**Crystals that contain zirconium compared by volume per atom and band gap**

For 11 crystals that contain zirconium, the volume per atom and band gap given here were calculated with PBE, using the unnamed plane-wave code.

| crystal | structure | volume per atom (Å³) | band gap (eV) |
|---|---|---|---|
| BaSr2Zr2SnO9 | Cmmm | 14.5 | 3.688 |
| Ca2ZrHfO6 | Fm-3m | 14.0 | 3.490 |
| ZrHf2Si4SnO16 | Immm | 10.4 | 2.135 |
| Zr2PtSnS8 | C2/m | 23.3 | 0.579 |
| Zr2HfNbO8 | Amm2 | 11.3 | 0.000 |
| ZrTi3Si4 | Pm | 15.7 | 0.000 |
| BaZrTe3 | P6_3/mmc | 34.9 | 0.000 |
| ZrRuN2 | P-3m1 | 11.2 | 0.000 |
| ZrTi2Mo3N6 | P3m1 | 10.3 | 0.000 |
| LiZrS2 | R3m | 18.3 | 0.000 |
| ZrMo3N4 | Cmmm | 10.6 | 0.000 |

For this set of crystals, knowing the band gap gives little indication of the volume per atom. With 34.9 Å³, BaZrTe3 shows the largest volume per atom of the set, while ZrTi2Mo3N6, with 10.3 Å³, shows the smallest.

Calculations of this kind do not establish whether all of these crystals can be made, and some of them exist only on paper.